### Crystals of space group I-42d: lattice parameter a, band gap and density

For 6 crystals of space group I-42d, the lattice parameter a, band gap and density were calculated with RPBE in VASP. The values are given below. The mean atomic mass is not a calculated result. It follows from the formula. With RPBE, volumes are usually slightly overestimated, and the densities are correspondingly slightly too low.

\begin{tabular}{lrrrr}
\hline
crystal & mean atomic mass (u) & a (Å) & band gap (eV) & density (g/cm³) \\
\hline
BeGeP2 & 35.9 & 5.2464 & 1.0 & 3.29 \\
CdSnP2 & 73.3 & 6.0486 & 0.2 & 4.50 \\
Si2GeN4 & 26.4 & 6.6315 & 2.9 & 4.14 \\
Si2PbN4 & 45.6 & 6.9771 & 0.6 & 6.14 \\
HfSi2N4 & 41.5 & 7.1477 & 2.9 & 6.39 \\
ZrSi2N4 & 29.1 & 7.1787 & 2.7 & 4.42 \\
\hline
\end{tabular}

As a rule, the mean atomic mass falls as the band gap rises in this table. Against the tendency, the mean atomic mass of HfSi2N4 is higher than that of ZrSi2N4 (41.5 u against 29.1 u), although HfSi2N4 has the larger band gap (2.9 eV against 2.7 eV).